# Table of shear modulus, maximum zone-centre phonon frequency without LO shift and volume per atom for crystals that contain hafnium

Here we look at 14 crystals that contain hafnium. Their shear modulus, maximum zone-centre phonon frequency without LO shift and volume per atom were calculated with SevenNet-0 in SevenNet 0.13.0 and are given in the table. Calculations of this kind do not show whether all of these crystals can actually be made, and some of them exist only on paper.

```json
[
  {"crystal": "Ba2Hf2SO5 (I4/mmm)", "shear modulus (GPa)": 80.3, "max. phonon at Γ, no LO shift (cm⁻¹)": 692, "volume per atom (Å³)": 16.4},
  {"crystal": "HfTa5Si3C3 (Cm)", "shear modulus (GPa)": 68.4, "max. phonon at Γ, no LO shift (cm⁻¹)": 630, "volume per atom (Å³)": 14.3},
  {"crystal": "Sr3Hf2TaO9 (P-3m1)", "shear modulus (GPa)": 72.6, "max. phonon at Γ, no LO shift (cm⁻¹)": 712, "volume per atom (Å³)": 14.0},
  {"crystal": "ZrHfNb2O8 (C222)", "shear modulus (GPa)": 27.3, "max. phonon at Γ, no LO shift (cm⁻¹)": 658, "volume per atom (Å³)": 14.0},
  {"crystal": "ZrHf2NbO8 (R3m)", "shear modulus (GPa)": 96.7, "max. phonon at Γ, no LO shift (cm⁻¹)": 556, "volume per atom (Å³)": 10.9},
  {"crystal": "Hf2P (P-62m)", "shear modulus (GPa)": 52.4, "max. phonon at Γ, no LO shift (cm⁻¹)": 378, "volume per atom (Å³)": 18.0},
  {"crystal": "HfTi2NbO8 (Cmm2)", "shear modulus (GPa)": 80.4, "max. phonon at Γ, no LO shift (cm⁻¹)": 662, "volume per atom (Å³)": 11.6},
  {"crystal": "Hf3WC4 (R-3m)", "shear modulus (GPa)": 117.4, "max. phonon at Γ, no LO shift (cm⁻¹)": 656, "volume per atom (Å³)": 12.0},
  {"crystal": "HfSiSn2O8 (P2)", "shear modulus (GPa)": 83.3, "max. phonon at Γ, no LO shift (cm⁻¹)": 757, "volume per atom (Å³)": 11.2},
  {"crystal": "Hf2CoNi3Si4 (C222)", "shear modulus (GPa)": 41.9, "max. phonon at Γ, no LO shift (cm⁻¹)": 504, "volume per atom (Å³)": 13.6},
  {"crystal": "Hf2TiNbO8 (Pmmm)", "shear modulus (GPa)": 77.2, "max. phonon at Γ, no LO shift (cm⁻¹)": 720, "volume per atom (Å³)": 12.1},
  {"crystal": "Hf2Co (antifluorite)", "shear modulus (GPa)": 10.5, "max. phonon at Γ, no LO shift (cm⁻¹)": 107, "volume per atom (Å³)": 19.7},
  {"crystal": "Mg4HfTiO8 (P222_1)", "shear modulus (GPa)": 63.9, "max. phonon at Γ, no LO shift (cm⁻¹)": 683, "volume per atom (Å³)": 11.5},
  {"crystal": "HfGeO4 (P-42_1m)", "shear modulus (GPa)": 100.2, "max. phonon at Γ, no LO shift (cm⁻¹)": 789, "volume per atom (Å³)": 11.2}
]
```

The volume per atom and the shear modulus mostly move in opposite directions here. Not every pair fits. Ba2Hf2SO5 has a volume per atom of 16.4 Å³ and Hf2CoNi3Si4 one of 13.6 Å³, so the volume per atom of Ba2Hf2SO5 is larger, but the shear modulus of Ba2Hf2SO5 is higher: 80.3 GPa, compared with 41.9 GPa for Hf2CoNi3Si4. The volume per atom spans from 10.9 Å³ for ZrHf2NbO8 to 19.7 Å³ for Hf2Co. The 9 crystals that contain oxygen have a mean volume per atom of 12.5 Å³, the others one of 15.5 Å³.